**Table of formation energy, mean nearest-neighbour distance, band gap and density for crystals that contain caesium**

In the table I have put together the formation energy, mean nearest-neighbour distance, band gap and density of 9 crystals that contain caesium. I calculated every value myself in the unnamed code at the PBEsol level.

```
crystal,formation energy (eV/atom),mean nearest-neighbour distance (Å),band gap (eV),density (g/cm³)
CsCd4As3 (R-3m),-0.22,2.788,0.00,6.14
CsBi2 (cubic Laves),-0.33,3.603,0.00,8.18
CsCuBrCl2 (Cmcm),-1.12,2.665,0.00,4.28
CsNaOs4O12 (I-4m2),-1.24,2.023,0.00,7.17
Cs2InAgCl6 (Fm-3m),-1.45,2.773,0.79,4.16
Cs2GePbIBr5 (I4mm),-1.29,3.015,0.86,4.72
CsCuMoS4 (F-43m),-0.56,2.468,1.51,2.70
Cs6Br4O (R-3c),-1.70,3.119,2.06,4.13
CsCuH2O2 (C2),-0.98,1.431,2.34,3.59
```

When I compared the band gap with the density, a larger band gap was most of the time linked to a lower density. An example that breaks the pattern is Cs2GePbIBr5 compared with CsCuBrCl2. Its band gap (0.86 eV) is larger than that of CsCuBrCl2 (0.00 eV), and still its density (4.72 g/cm³) is higher than the 4.28 g/cm³ of CsCuBrCl2.